Calculated maximum atomic spin moments for crystals of three elements

We calculated the maximum atomic spin moments of 9 crystals of three elements with rSCAN in VASP. The table gives the values. The geometries came from an earlier relaxation with PBE. The column for mean atomic mass was filled in from the formulas, not from the calculations.

| crystal | max. spin moment of an atom (μB) | mean atomic mass (u) |
|---|---|---|
| Fe3W3Ge2 (Pmmm) | 2.72 | 108 |
| CoNi2Pt (P4mm) | 2.02 | 93 |
| MnNi6Pt (P4/mmm) | 3.69 | 75 |
| GdScO3 (P3m1) | 6.75 | 50 |
| BaMnO3 (P6_3/mmc) | 2.83 | 48 |
| Mg2Co2N (P4/mmm) | 1.86 | 36 |
| TiCoO3 (R-3) | 2.66 | 31 |
| CaMnN2 (P6_3/mmc) | 3.04 | 31 |
| FeAl2O4 (spinel) | 3.58 | 25 |

No clear connection between the maximum atomic spin moment and the mean atomic mass was found in this set. A mean maximum atomic spin moment of 2.18 μB was found for the 3 crystals that contain cobalt, and one of 3.77 μB for all others. The maximum atomic spin moment ranged from 1.86 μB for Mg2Co2N to 6.75 μB for GdScO3, so these two crystals had the smallest and the largest maximum atomic spin moment in the set.